Survey of crystals that contain antimony with respect to band gaps

Calculations with TASK in GPAW were carried out for 13 crystals that contain antimony. The table gives the resulting band gaps. All calculations were performed on structures that had been relaxed beforehand with r2SCAN. The mean atomic mass is obtained from the composition and does not depend on the calculations.

```
crystal               mean atomic mass (u)  band gap (eV)
KMgSb (P4/nmm)                          62          2.881
K2Mg2SbP (P4mm)                         47          2.819
NaMgSb (P4/nmm)                         56          2.461
BaMnSbF (P4/nmm)                        83          1.645
CuSbS2 (Pnma)                           62          1.267
NaLi2LaSb2 (P-3m1)                      70          1.155
B2SbAs (P-4m2)                          55          1.130
Ba2AgSb (Heusler)                      126          0.941
Ga2SbAs (Pmn2_1)                        84          0.811
Zn2SiGeSb4 (I-4)                        90          0.686
YPtSb (half-Heusler)                   135          0.542
InSb (zinc blende)                     118          0.362
Ga2BiSb (P-4m2)                        118          0.000
```

Of the crystals in the table, KMgSb has the largest band gap at 2.881 eV, and Ga2BiSb the smallest at 0.000 eV. As a rule, the crystals whose mean atomic mass is higher are those whose band gap is smaller. The tendency is not without exceptions.

One departure from the trend concerns BaMnSbF and B2SbAs. With a mean atomic mass of 83 u, BaMnSbF lies above B2SbAs at 55 u, but its band gap, 1.645 eV, is larger than that of B2SbAs, 1.130 eV. The tendency likewise fails for Ba2AgSb relative to Zn2SiGeSb4. With values of 126 u and 90 u, the mean atomic mass of Ba2AgSb is higher, whereas its band gap (0.941 eV) is larger than that of Zn2SiGeSb4 (0.686 eV). The 3 crystals that contain magnesium have a mean band gap of 2.720 eV, compared with 0.854 eV for the remaining ones.